**Computed minimum direct gap and effective electron mass for crystals that contain gallium**

For 8 crystals that contain gallium, the minimum direct gap and effective electron mass were calculated with PBEsol using VASP, and the results are given in the following table. The column of mean atomic mass followed from the formula alone and was not part of the calculated results.

| crystal | structure | mean atomic mass (u) | minimum direct gap (eV) | electron mass (mₑ) |
|---|---|---|---|---|
| Ga7As2P3N2 | Cm | 54.20 | 0.43 | 0.1 |
| Ca2GaCuTe4 | I-42m | 90.48 | 0.83 | 0.2 |
| YAl2GaO6 | Cm | 30.86 | 3.27 | 0.4 |
| LiGaS2 | P2_1 | 35.20 | 2.38 | 0.4 |
| Al5Ga2N7 | R3m | 26.60 | 2.96 | 0.4 |
| Al3GaB2N6 | P1 | 21.36 | 4.42 | 0.4 |
| GaAg2BiS4 | I-42m | 77.84 | 0.94 | 0.6 |
| GaPSe2S2 | C2 | 53.79 | 1.81 | 0.6 |

No crystal in the table exceeded Al3GaB2N6 in minimum direct gap (4.42 eV), and none fell below Ga7As2P3N2 (0.43 eV). The table showed a tendency for the mean atomic mass to be lower in crystals where the minimum direct gap was larger. One exception was Ca2GaCuTe4, whose minimum direct gap of 0.83 eV was larger than the 0.43 eV of Ga7As2P3N2, while its mean atomic mass, 90.48 u, was higher than that of Ga7As2P3N2, 54.20 u. Averaged over the 3 crystals that contain aluminium, the minimum direct gap was 3.55 eV, and over the remaining ones 1.28 eV.

Calculations of this type could not tell whether each of the crystals was possible to make, and a number of them existed only on paper.